# Outward shift of the neighbours, maximum shift of a host atom and defect formation energy computed for tin vacancies

The outward shift of the neighbours, maximum shift of a host atom and defect formation energy given below for 12 tin vacancies come from calculations with SevenNet-l3i5+D3(BJ) in SevenNet 0.13.0.

```
crystal,crystal structure,defect,mean outward shift of neighbours (Å),max. shift of a host atom (Å),defect formation energy (eV)
SrInSn,P6_3/mmc,"Sn vacancy, cell of 35 atoms",-0.24,0.27,1.054
MgSn2Br6,P-31m,"Sn vacancy, cell of 26 atoms",-0.05,0.43,1.304
SnSeS,P3m1,"Sn vacancy (next to 6 Se), cell of 23 atoms",-0.24,1.60,2.668
ZrSnSe4,P-3m1,"Sn vacancy, cell of 23 atoms",-0.05,1.05,2.684
Sn2SeS3,P3m1,"Sn vacancy (next to 3 S and 3 Se), cell of 23 atoms",-0.03,1.05,2.805
SnS2,CdI2 type,"Sn vacancy, +1.6% biaxial strain in the (0001) plane, cell of 26 atoms",-0.29,0.82,3.606
Si3SnC4,P3m1,"Sn vacancy, cell of 31 atoms",-0.01,0.31,3.805
ZrSnC2,P3m1,"Sn vacancy (site 3 of 4), cell of 47 atoms",1.51,1.93,3.982
Si3Sn3N8,C2,"Sn vacancy (site 2 of 2), cell of 27 atoms",-0.15,0.28,7.460
GeSnO4,Cmmm,"Sn vacancy, cell of 23 atoms",0.03,0.15,11.053
Si2SnO6,C2/c,"Sn vacancy, cell of 35 atoms",0.05,0.52,11.475
HfSi2SnO8,I-4m2,"Sn vacancy, cell of 47 atoms",0.12,0.20,11.713
```

The outward shift of the neighbours and the defect formation energy broadly rise together: a larger outward shift of the neighbours usually comes with a higher defect formation energy. The Sn vacancy in MgSn2Br6 and the Sn vacancy in SnS2 go against this tendency: with an outward shift of the neighbours of -0.05 Å, the Sn vacancy in MgSn2Br6 exceeds the Sn vacancy in SnS2 (-0.29 Å) in this respect, yet its defect formation energy, 1.304 eV, is lower than that of the Sn vacancy in SnS2, 3.606 eV. The Sn vacancy in Sn2SeS3 likewise breaks the pattern when set beside the Sn vacancy in Si3Sn3N8. With -0.03 Å, its outward shift of the neighbours is larger than the -0.15 Å of the Sn vacancy in Si3Sn3N8, but its defect formation energy (2.805 eV) is lower than that of the Sn vacancy in Si3Sn3N8 (7.460 eV). Averaged over the 3 crystals that contain oxygen, the defect formation energy is 11.414 eV, whereas the remaining crystals average 3.263 eV. The highest defect formation energy in the table belongs to the Sn vacancy in HfSi2SnO8, at 11.713 eV, while the Sn vacancy in SrInSn has the lowest, at 1.054 eV.

Defect energies are given for neutral defects, with the pure elements as the source and sink of atoms.